Listed below are 7 crystals of space group Pmma with their lattice parameter b, formation energy and volume per atom, as calculated with rev-vdW-DF2 in CP2K.

```
crystal  b (Å)  formation energy (eV/atom)  volume per atom (Å³)
AgMo     2.686                      0.4972                 16.42
AgW      2.721                      0.6876                 16.46
NbAg     2.772                      0.2751                 17.54
ReMoS4   3.135                     -0.7993                 17.60
NbMoS4   3.270                     -1.1330                 18.81
WMoSe4   3.324                     -0.5908                 21.07
TiWSe4   3.371                     -0.7283                 21.67
```

The largest volume per atom was calculated for TiWSe4, at 21.67 Å³, and the smallest volume per atom for AgMo, at 16.42 Å³. Sorting by volume per atom and sorting by lattice parameter b gave identical orders for all crystals in the table. Taken separately, the 3 crystals that contain silver averaged 16.81 Å³ in volume per atom, while the others averaged 19.79 Å³.